### Data for crystals of space group P4mm that contain silicon: mean nearest-neighbour distance and formation energy

I used GPAW with r2SCAN to calculate the mean nearest-neighbour distance and formation energy of 8 crystals of space group P4mm that contain silicon. The table collects the results. The mean atomic mass in the table is not a calculated result. It follows from the formula.

| crystal | mean nearest-neighbour distance (Å) | formation energy (eV/atom) | mean atomic mass (u) |
|---|---|---|---|
| NaSr2SiI | 3.05 | -0.70 | 71 |
| NaSr2SiBr | 3.00 | -0.81 | 61 |
| NaSr2SiCl | 2.99 | -0.87 | 52 |
| Ca2LaSiP | 2.80 | -0.51 | 56 |
| Nb2Mo2Si7Ge | 2.63 | -0.40 | 54 |
| Ta2Mo2Si7Ge | 2.63 | -0.37 | 69 |
| W2Mo2Si7Ge | 2.59 | -0.33 | 69 |
| NiPtSi2 | 2.35 | -0.44 | 77 |

The mean nearest-neighbour distance ranges from 2.35 Å for NiPtSi2 to 3.05 Å for NaSr2SiI. The formation energy and the mean nearest-neighbour distance tend to move in opposite directions, with some exceptions. One deviation concerns NaSr2SiI and NaSr2SiCl: with -0.70 eV/atom against -0.87 eV/atom, NaSr2SiI has the higher formation energy, yet its mean nearest-neighbour distance, 3.05 Å, is larger than the 2.99 Å of NaSr2SiCl. Compared with NiPtSi2, Ta2Mo2Si7Ge is also out of line. Its formation energy is higher (-0.37 eV/atom against -0.44 eV/atom), whereas its mean nearest-neighbour distance is larger (2.63 Å against 2.35 Å). Down the group, each replacement raises the mean nearest-neighbour distance: NaSr2SiCl 2.99 Å, NaSr2SiBr 3.00 Å, NaSr2SiI 3.05 Å.